## Calculated density and volume per atom of crystals of space group Pm-3m

This entry collects the density and volume per atom of 17 crystals of space group Pm-3m. The values are results of LDA calculations performed with SIESTA. The mean atomic mass is not a result of the calculations. It follows directly from the chemical formula.

| crystal | density (g/cm³) | volume per atom (Å³) | mean atomic mass (u) |
|---|---|---|---|
| Pb4Te3Se | 8.44 | 31.74 | 161.32 |
| Pb4TeSe3 | 8.41 | 29.46 | 149.16 |
| YAg3B | 8.33 | 16.88 | 84.67 |
| YRh3B | 9.67 | 14.03 | 81.69 |
| Sr3SbN | 5.05 | 26.20 | 79.73 |
| Ca4Te3Se | 4.50 | 28.67 | 77.76 |
| Ge | 6.31 | 19.10 | 72.63 |
| Ca3SnSe | 3.51 | 30.09 | 63.58 |
| Zr3HfN4 | 9.12 | 11.56 | 63.52 |
| ZnCd3O4 | 8.14 | 11.90 | 58.33 |
| NbO | 7.49 | 12.06 | 54.45 |
| Ca3SnS | 3.25 | 27.66 | 54.20 |
| Ca3SnO | 4.05 | 20.90 | 50.99 |
| Sc4S3N | 3.96 | 15.21 | 36.25 |
| Si | 2.97 | 15.71 | 28.09 |
| Na4H3I | 2.18 | 21.14 | 27.74 |
| Mg3NiO4 | 4.59 | 8.85 | 24.45 |

The density ranges from 2.18 g/cm³ for Na4H3I to 9.67 g/cm³ for YRh3B. Taken as a whole, the table shows a higher mean atomic mass for crystals whose density is higher.

An exception is found in Mg3NiO4 and Ca3SnS. The density of Mg3NiO4 is higher (4.59 g/cm³ against 3.25 g/cm³), but its mean atomic mass, at 24.45 u, is lower than that of Ca3SnS, at 54.20 u. The lower density of Ca3SnS compared with Mg3NiO4 follows from its volume per atom. At 27.66 Å³ against 8.85 Å³, this outweighs the heavier atoms of Ca3SnS. As one element moves down its group, the density varies without a consistent direction: Ca3SnO 4.05 g/cm³, Ca3SnS 3.25 g/cm³, Ca3SnSe 3.51 g/cm³. The mean density is 3.60 g/cm³ for the 3 crystals that contain tin, as against 6.37 g/cm³ for the rest of the table. Although the density of Pb4Te3Se (8.44 g/cm³) is close to that of YAg3B (8.33 g/cm³), their mean atomic masses differ markedly: 161.32 u against 84.67 u.